Calculated values of effective hole mass, density and volume per atom across crystals of four elements

The table below lists the effective hole mass, density and volume per atom of 13 crystals of four elements, calculated with PBEsol in GPAW.

| crystal | hole mass (mₑ) | density (g/cm³) | volume per atom (Å³) |
|---|---|---|---|
| ZrSi2GeO8 (I-4m2) | 2.0 | 4.71 | 10.23 |
| BaZrAl2O6 (P4/mmm) | 2.0 | 6.00 | 10.48 |
| Ca2HfSnO6 (Fm-3m) | 1.2 | 5.93 | 13.26 |
| ZrTiPb2O6 (I4mm) | 0.5 | 8.10 | 13.31 |
| Tl3SeO4F (I4/mcm) | 0.8 | 7.85 | 18.21 |
| PdPtSe2S2 (P-1) | 0.7 | 7.01 | 20.67 |
| MgGeAsP (P-4) | 0.2 | 3.62 | 23.28 |
| TaCu3Te3Se (R3m) | 0.4 | 7.08 | 24.43 |
| AlGaInAs3 (Imm2) | 0.1 | 4.91 | 24.58 |
| Li2MgSnSe4 (Pc) | 0.6 | 3.83 | 25.62 |
| Al3InSb2As2 (Fmm2) | 0.1 | 4.52 | 27.06 |
| CaMgCdSb2 (P3m1) | 0.2 | 5.05 | 27.63 |
| NaBiPI (R3m) | 0.4 | 5.64 | 28.69 |

Of the crystals listed, NaBiPI has the largest volume per atom (28.69 Å³) and ZrSi2GeO8 the smallest (10.23 Å³). On the whole, the effective hole mass tends to fall as the volume per atom rises. Compare NaBiPI with AlGaInAs3: the former has the larger volume per atom, at 28.69 Å³ against 24.58 Å³, but its effective hole mass of 0.4 mₑ is larger than the 0.1 mₑ of AlGaInAs3. The mean volume per atom is 13.10 Å³ among the 5 crystals that contain oxygen and 25.25 Å³ among the rest.

Some of the crystals considered here exist only on paper, and the calculations do not show which of them can be made.